Here we collect 11 crystals of three elements and list their effective electron mass and effective hole mass. All values were calculated with AM05, using SIESTA 5.4.2. The structures used here had already been relaxed with another method, PBEsol.

| crystal | structure | electron mass (mₑ) | hole mass (mₑ) |
|---|---|---|---|
| ZrSi2O6 | C2 | 0.8 | 4.2 |
| Si2SnO6 | C2 | 0.6 | 2.9 |
| MnGeO3 | R-3 | 0.3 | 2.3 |
| HfGeO4 | Pmmn | 0.3 | 1.7 |
| Zr3Si3N8 | R3 | 1.1 | 1.4 |
| SiGeO4 | P-42_1m | 0.4 | 1.3 |
| Si5GeN8 | Pm | 0.5 | 1.0 |
| MgZn3O4 | P3m1 | 0.2 | 0.8 |
| MgZn7O8 | Amm2 | 0.2 | 0.5 |
| Zn7CdO8 | Amm2 | 0.1 | 0.4 |
| Ga5As4P | I-4m2 | 0.1 | 0.1 |

The 5 crystals that contain silicon have a mean effective electron mass of 0.7 mₑ. For the others the mean is 0.2 mₑ. You will see that effective electron mass and effective hole mass tend to rise together: where the effective electron mass is larger, the effective hole mass is mostly larger as well. Si5GeN8 and MnGeO3 run against this: Si5GeN8 has the larger effective electron mass (0.5 mₑ against 0.3 mₑ), yet its effective hole mass is smaller (1.0 mₑ against 2.3 mₑ).